We calculated the volume per atom, band gap on the k-point mesh and maximum atomic spin moment of 8 crystals of space group Cmcm with PBE+U, using VASP 6.6.1, and the results are collected in the following table. Gaps under 0.1 eV are given as zero.

```json
[
  {"crystal": "VCoCuO4", "volume per atom (Å³)": 11.4, "gap on the k-point mesh (eV)": 1.40, "max. spin moment of an atom (μB)": 2.7},
  {"crystal": "GaTlNi2O5", "volume per atom (Å³)": 12.6, "gap on the k-point mesh (eV)": 0.50, "max. spin moment of an atom (μB)": 1.8},
  {"crystal": "MnGaF5", "volume per atom (Å³)": 13.6, "gap on the k-point mesh (eV)": 3.50, "max. spin moment of an atom (μB)": 4.7},
  {"crystal": "K3VSi2O7", "volume per atom (Å³)": 14.3, "gap on the k-point mesh (eV)": 1.91, "max. spin moment of an atom (μB)": 1.9},
  {"crystal": "ScCoF5", "volume per atom (Å³)": 14.6, "gap on the k-point mesh (eV)": 3.33, "max. spin moment of an atom (μB)": 2.8},
  {"crystal": "KHfMnF7", "volume per atom (Å³)": 15.3, "gap on the k-point mesh (eV)": 4.85, "max. spin moment of an atom (μB)": 4.7},
  {"crystal": "Gd3Pd2Si3", "volume per atom (Å³)": 20.2, "gap on the k-point mesh (eV)": 0.00, "max. spin moment of an atom (μB)": 7.0},
  {"crystal": "LaEuZn5Sn", "volume per atom (Å³)": 22.4, "gap on the k-point mesh (eV)": 0.00, "max. spin moment of an atom (μB)": 6.7}
]
```

The volume per atom tends to be larger where the maximum atomic spin moment is larger, although the trend is not strict. An exception is MnGaF5: its maximum atomic spin moment (4.7 μB) is larger than that of ScCoF5 (2.8 μB), yet its volume per atom (13.6 Å³) is smaller than that of ScCoF5 (14.6 Å³). The mean maximum atomic spin moment is 2.1 μB for the 3 crystals that contain oxygen and 5.2 μB for the rest of the set. The largest maximum atomic spin moment in the table is that of Gd3Pd2Si3, at 7.0 μB, whereas GaTlNi2O5, at 1.8 μB, has the smallest.